## Results for maximum gap near the Fermi level and maximum atomic spin moment of point defects in crystals that contain silicon

The maximum gap near the Fermi level and maximum atomic spin moment of 8 point defects in crystals that contain silicon were calculated with LAK by means of VASP. The values are reported in the table below.

```
crystal   crystal structure                        defect  max. gap near the Fermi level (eV)  max. spin moment of an atom (μB)
SiGeSnN4                 Pm    Ga-doped, cell of 28 atoms                                1.77                               0.4
BaSi6N8                Imm2     C-doped, cell of 30 atoms                                2.00                               0.4
SrSi6N8                Imm2    Ge-doped, cell of 30 atoms                                1.89                               0.3
SiO2                 P3_221                      16.7% Ga                                5.56                               0.2
Si3N4                 I-43d    Bi-doped, cell of 28 atoms                                2.02                               0.2
SiSn3O8                 R-3    Bi-doped, cell of 24 atoms                                1.59                               0.1
Mg2SiO4              spinel                      12.5% Ga                                5.84                               0.1
Mg2Si          antifluorite  Si vacancy, cell of 47 atoms                                0.44                               0.0
```

For these crystals, knowledge of the maximum gap near the Fermi level gives no clear indication of the maximum atomic spin moment. Of the crystals listed, 4 contain nitrogen. Their mean maximum atomic spin moment is 0.3 μB, against 0.1 μB for the others.